### Films that contain zinc compared by surface energy, minimum direct gap and electron affinity

Below are 16 films that contain zinc with their surface energy, minimum direct gap and electron affinity, all computed at the HSE06 level using the unnamed code.

\begin{tabular}{lrrrrr}
\hline
crystal & crystal structure & film & surface energy (J/m²) & minimum direct gap (eV) & electron affinity (eV) \\
\hline
TiZnO3(10-11) & R-3 & 12.5 Å & 1.105 & 4.7 & 3.1 \\
ZnMoO4(110) & P2/c & 10.8 Å & 0.433 & 4.2 & 5.2 \\
TaZn2N3(100) & Cmc2\_1 & 14.6 Å & 0.997 & 3.7 & 2.7 \\
Zn4CdTe4Se(100) & Imm2 & 4.3 Å & 0.215 & 3.1 & 2.9 \\
MgZnTe2(110) & I-42d & 15.5 Å & 0.309 & 2.9 & 3.1 \\
ZnAlPS(11-20) & R3m & 9.6 Å & 0.734 & 2.8 & 3.8 \\
ZnAl4As4Se(11-20) & R3m & 4.0 Å & 0.578 & 2.7 & 3.4 \\
ZnInAsSe(11-20) & R3m & 4.2 Å & 0.340 & 2.6 & 3.3 \\
Zn4CdTeSe4(11-20) & R3m & 6.1 Å & 0.280 & 2.6 & 3.5 \\
Zn4BeTe2Se3(100) & Imm2 & 8.1 Å & 0.285 & 2.6 & 3.2 \\
Zn2Cd3Te3S2(11-20) & R3m & 8.5 Å & 0.148 & 2.4 & 3.6 \\
HgZnTe2(110) & I-42d & 13.4 Å & 0.196 & 1.6 & 3.9 \\
Mg2ZnCdSe4(100) & I-42m & 14.8 Å & 1.065 & 1.5 & 5.1 \\
Ba2ZnAsN(010) & P2\_1/m & 4.1 Å & 0.491 & 1.3 & 1.2 \\
MgZn2N2(10-11) & P-3m1 & 10.2 Å & 1.009 & 1.2 & 3.0 \\
Sr2ZnBiP(010) & P2\_1/m & 6.7 Å & 0.726 & 1.2 & 2.9 \\
\hline
\end{tabular}

Of all entries, ZnMoO4(110) has the largest electron affinity, at 5.2 eV, and Ba2ZnAsN(010) the smallest, at 1.2 eV. In this table, surface energy and electron affinity show no clear relation. The 3 crystals that contain nitrogen have a mean electron affinity of 2.3 eV, the others 3.6 eV.